### Calculated minimum direct gaps in crystals of three elements

Here 10 crystals of three elements are listed with minimum direct gaps. These values were calculated in Elk with PW91. The crystal structures had been relaxed beforehand with PBE. Unlike the other columns, the mean atomic mass follows directly from the formula.

```
crystal         structure  minimum direct gap (eV)  mean atomic mass (u)
LiBeP              P4/nmm                      1.6                 15.64
LiMgP              P4/nmm                      1.8                 20.74
SrTiO3   cubic perovskite                      2.2                 36.70
BaTiO3   cubic perovskite                      1.9                 46.64
PbTiO3   cubic perovskite                      1.7                 60.61
RbTaO3               Amm2                      3.1                 62.88
RbTaO3               P4mm                      2.9                 62.88
TiPtSi       half-Heusler                      1.7                 90.34
ZrPtSi       half-Heusler                      1.9                104.80
BaLiBi              P-6m2                      0.4                117.75
```

Sorting the table by the minimum direct gap does not bring the mean atomic masses into any clear order. In the table, 3 crystals contain lithium. Their mean minimum direct gap is 1.3 eV, against 2.2 eV for the rest.